**Table of minimum optical phonon frequency and maximum zone-centre phonon frequency without LO shift for crystals of space group R3m**

We list 15 crystals of space group R3m in the table below. Each row shows the minimum optical phonon frequency and maximum zone-centre phonon frequency without LO shift of one crystal. These values were computed with PET-OMat-S in UPET.

\begin{tabular}{lrr}
\hline
crystal & min. optical phonon at Γ (cm⁻¹) & max. phonon at Γ, no LO shift (cm⁻¹) \\
\hline
VGa3O7 & 30.95 & 961 \\
ScAl2InN4 & 115.06 & 693 \\
YSc3AlN5 & 107.77 & 647 \\
Si3Ge & 95.04 & 485 \\
Al2Ga3P5 & 56.96 & 455 \\
Al3CoNi & 104.17 & 366 \\
GaInP2 & 56.65 & 339 \\
Mg2AsBr & 41.50 & 332 \\
YAlAsP & 40.41 & 331 \\
V2MnCoAs2 & 132.19 & 321 \\
CdZnS2 & 54.70 & 309 \\
ZnCdIN & 14.08 & 264 \\
Mn2NiAuSb2 & 54.92 & 223 \\
NaBiSeS & 75.12 & 218 \\
MgSnTeSe & 65.68 & 217 \\
\hline
\end{tabular}

V2MnCoAs2 has the highest minimum optical phonon frequency in the table, at 132.19 cm⁻¹. ZnCdIN has the lowest, at 14.08 cm⁻¹. No clear link between the maximum zone-centre phonon frequency without LO shift and the minimum optical phonon frequency appears in this table.